**Calculated volume per atom, formation energy and band gap of crystals that contain scandium**

We calculated the volume per atom, formation energy and band gap of 10 crystals that contain scandium with PW91. The runs were done in GPAW. The table shows the results.

| crystal | volume per atom (Å³) | formation energy (eV/atom) | band gap (eV) |
|---|---|---|---|
| ScAlO3 (R3c) | 10.033 | -3.2799 | 4.73 |
| ScAl2InO6 (R3) | 10.283 | -2.7645 | 3.46 |
| ScGaN2 (R-3m) | 10.597 | -0.9643 | 1.49 |
| Y2ScAlO6 (P4/mmm) | 11.478 | -3.1743 | 2.45 |
| ScInN2 (P4/mmm) | 12.221 | -0.7583 | 0.44 |
| ScInO3 (R3c) | 12.477 | -2.5592 | 2.78 |
| ScTaGe2O6 (Fm-3m) | 13.017 | -2.0250 | 1.61 |
| Sc2CdO4 (spinel) | 13.211 | -2.8987 | 2.82 |
| KScSn2O6 (Pmm2) | 13.870 | -2.0143 | 1.57 |
| KScHfSnO6 (Pm) | 14.119 | -2.5617 | 2.62 |

The formation energy ranges from -3.2799 eV/atom for ScAlO3 to -0.7583 eV/atom for ScInN2. Crystals with a larger band gap mostly have a lower formation energy. ScAl2InO6 is an exception. Its band gap is larger than that of Y2ScAlO6 (3.46 eV against 2.45 eV). But its formation energy is higher: -2.7645 eV/atom against -3.1743 eV/atom. Among the crystals, 3 contain aluminium. On average, their formation energy is -3.0729 eV/atom. The remaining crystals average -1.9688 eV/atom. Some of these crystals exist only on paper. Calculations of this kind do not show which ones can be made.